Listed here are the mean nearest-neighbour distance, elastic constant C13 and elastic constant C44 of 8 crystals that contain magnesium, as obtained from PBEsol calculations run in the unnamed code.

| crystal | structure | mean nearest-neighbour distance (Å) | C13 (GPa) | C44 (GPa) |
|---|---|---|---|---|
| MgHfN2 | P3m1 | 2.07 | 76.63 | 25 |
| MgCu2 | P6/mmm | 2.52 | 52.76 | 31 |
| MgCd4Te3Se2 | R3m | 2.69 | 30.51 | 12 |
| Mg2Pt3O8 | P6_3mc | 2.00 | 91.50 | 42 |
| LaMg7 | P4/mmm | 3.14 | 29.47 | 37 |
| MgZnGeSnO6 | R3 | 1.95 | 79.85 | 44 |
| MgGa2Se4 | I-4 | 2.44 | 31.03 | 30 |
| SrMg2AlIn | I4mm | 2.92 | 33.00 | 30 |

Of the crystals in the table, LaMg7 has the largest mean nearest-neighbour distance (3.14 Å) and MgZnGeSnO6 the smallest (1.95 Å). There is a tendency for the elastic constant C13 to be lower when the mean nearest-neighbour distance is larger. The tendency does not hold for MgCu2 and MgGa2Se4. With 2.52 Å against 2.44 Å, MgCu2 has the larger mean nearest-neighbour distance, but with 52.76 GPa against 31.03 GPa, its elastic constant C13 is higher.